# Band gaps for a set of crystals of space group Pmm2 that contain phosphorus

The table below lists the band gaps of 9 crystals of space group Pmm2 that contain phosphorus, calculated with MS2 in GPAW 26.7.0. Before these calculations, the structures had been relaxed with PBE. The column with the mean atomic mass needs no calculation, since the formula fixes it.

| crystal | band gap (eV) | mean atomic mass (u) |
|---|---|---|
| Ga2Tl2SbAsP2 | 0.0 | 100.85 |
| Al3InAs2P2 | 1.4 | 50.94 |
| Al3BAs2P2 | 1.1 | 37.94 |
| GaInSbP | 0.0 | 84.32 |
| Ga2In2SbAsP2 | 0.0 | 78.46 |
| Al3GaAs2P2 | 1.6 | 45.31 |
| GaInAsP | 0.5 | 72.61 |
| AlGaBiP | 0.0 | 84.16 |
| AlIn3SbP3 | 0.8 | 73.27 |

Averaged over the 5 crystals that contain aluminium, the band gap is 1.0 eV. For the rest it is 0.1 eV. In most cases, the crystal with the higher mean atomic mass has the smaller band gap. Compare Al3InAs2P2 and Al3BAs2P2: Al3InAs2P2 has a higher mean atomic mass, 50.94 u against 37.94 u, and still its band gap of 1.4 eV is larger than the 1.1 eV of Al3BAs2P2.